I have now computed minimum optical phonon frequency, maximum zone-centre phonon frequency without LO shift and density of states near the Fermi level for 18 crystals of two elements with PBEsol, running the unnamed code, and the results are collected in the following table. The mean atomic mass in the table is not a calculated result. It follows directly from the formula of each crystal.

| crystal | structure | min. optical phonon at Γ (cm⁻¹) | mean atomic mass (u) | max. phonon at Γ, no LO shift (cm⁻¹) | DOS within 0.2 eV of the Fermi level (states/eV per atom) |
|---|---|---|---|---|---|
| Ge4C | I-4m2 | 58 | 60.5 | 542 | 0.095 |
| Si3Sn2 | R-3m | 33 | 64.3 | 448 | 0.130 |
| LiAl | Fd-3m | 272 | 17.0 | 369 | 0.180 |
| TaN | wurtzite | 80 | 97.5 | 663 | 0.210 |
| TiSe2 | rutile | 29 | 68.6 | 321 | 0.214 |
| Al3Cu | C2/m | 103 | 36.1 | 360 | 0.348 |
| In2Pd | P4/mmm | 69 | 112.0 | 176 | 0.379 |
| PtGe | wurtzite | 43 | 133.9 | 265 | 0.402 |
| W2Mo | CdI2 type | 160 | 154.5 | 231 | 0.498 |
| TiAl3 | Cu3Au type | 263 | 32.2 | 352 | 0.578 |
| Ni3Ge | Cu3Au type | 171 | 62.2 | 299 | 0.590 |
| Cu2Ir | CdI2 type | 93 | 106.4 | 256 | 0.698 |
| AlMo3 | Cu3Au type | 153 | 78.7 | 340 | 0.789 |
| CoSe | NiAs type | 96 | 69.0 | 252 | 0.917 |
| CuIr | Pmmn | 100 | 127.9 | 228 | 1.036 |
| V2Co | I4/mcm | 163 | 53.6 | 395 | 1.108 |
| Hf3Sn | Fm-3m | 90 | 163.5 | 161 | 1.563 |
| ZrTa | Cmmm | 27 | 136.1 | 125 | 1.629 |

Of the crystals in the table, ZrTa has the highest density of states near the Fermi level (1.629 states/eV per atom) and Ge4C the lowest density of states near the Fermi level (0.095 states/eV per atom). Broadly, a crystal with a higher maximum zone-centre phonon frequency without LO shift has a lower density of states near the Fermi level in these results. The trend does not hold for V2Co and In2Pd. Although the maximum zone-centre phonon frequency without LO shift of V2Co is higher (395 cm⁻¹ compared with 176 cm⁻¹), its density of states near the Fermi level of 1.108 states/eV per atom is higher than the 0.379 states/eV per atom of In2Pd.